## Crystals of space group R32 and their computed volume per atom, density and formation energy

Below are volume per atom, density and formation energy of 14 crystals of space group R32. They come from SevenNet-0 calculations run in SevenNet. No calculation was needed for the mean atomic mass. The formula gives it.

| crystal | volume per atom (Å³) | density (g/cm³) | formation energy (eV/atom) | mean atomic mass (u) |
|---|---|---|---|---|
| Sc3GaO6 | 11.49 | 4.346 | -3.1197 | 30 |
| ScAl3O6 | 9.55 | 3.859 | -3.1080 | 22 |
| CeSc2PbO6 | 13.53 | 6.544 | -2.9584 | 53 |
| Sc2GaInO6 | 11.84 | 5.195 | -2.5969 | 37 |
| HfAl2PbO6 | 10.66 | 8.347 | -2.5842 | 54 |
| RbLiNb2O6 | 12.95 | 4.798 | -2.3576 | 37 |
| BaAl2SnO6 | 11.48 | 5.875 | -2.3320 | 41 |
| Ti2NbPbO6 | 11.79 | 6.929 | -2.2536 | 49 |
| Hf2TiN3 | 11.33 | 10.912 | -1.5195 | 74 |
| InBiO3 | 15.10 | 8.177 | -1.3794 | 74 |
| Nb3V3Ga2 | 15.66 | 7.568 | -0.1663 | 71 |
| Cu5Sn | 13.64 | 8.857 | 0.0364 | 73 |
| Zr3Mn3Bi2 | 19.68 | 9.032 | 0.0714 | 107 |
| Co2NiRh3 | 12.72 | 10.560 | 0.0836 | 81 |

On the whole, the formation energy follows the mean atomic mass upward. CeSc2PbO6 and RbLiNb2O6 go against the tendency. The mean atomic mass is higher for CeSc2PbO6, at 53 u against 37 u. Its formation energy is still lower, at -2.9584 eV/atom against -2.3576 eV/atom. Co2NiRh3 has the highest formation energy in the table, at 0.0836 eV/atom. Sc3GaO6 has the lowest, at -3.1197 eV/atom. Consider Hf2TiN3 and Cu5Sn. Their mean atomic mass is almost equal, at 74 u and 73 u. Their formation energy is not, at -1.5195 eV/atom and 0.0364 eV/atom. Averaged over the 9 crystals that contain oxygen, the formation energy is -2.5211 eV/atom. The remaining crystals give -0.2989 eV/atom.